The table holds calculated maximum atomic spin moment and gap between filled and empty levels for 6 point defects in crystals that contain lithium. The method was RPBE, and the program was GPAW. Structure relaxation was done earlier, with PBEsol.

| crystal | crystal structure | defect | max. spin moment of an atom (μB) | gap between filled and empty levels (eV) |
|---|---|---|---|---|
| Li2H2SeO5 | P2_1 | 10% N | 0.29 | 1.034 |
| Li3TaO4 | Pmn2_1 | Ta interstitial, cell of 33 atoms | 0.37 | 0.381 |
| LiCl | R-3m | Cu interstitial, +1% biaxial strain in the (111) plane, cell of 33 atoms | 0.17 | 0.375 |
| Li3BN2 | I4_1/amd | O-doped, cell of 24 atoms | 0.05 | 0.074 |
| LiCoO2 | R-3m | Zn-doped, cell of 28 atoms | 0.14 | 0.000 |
| Li2NbBiO6 | R3 | Bi vacancy, cell of 39 atoms | 0.50 | 0.000 |

Compare the Ta interstitial in Li3TaO4 with the Cu interstitial in LiCl. The gap between filled and empty levels is almost equal, 0.381 eV and 0.375 eV. But the maximum atomic spin moment is 0.37 μB for the Ta interstitial in Li3TaO4 and 0.17 μB for the Cu interstitial in LiCl. Is the maximum atomic spin moment related to the gap between filled and empty levels here? The table shows no clear link.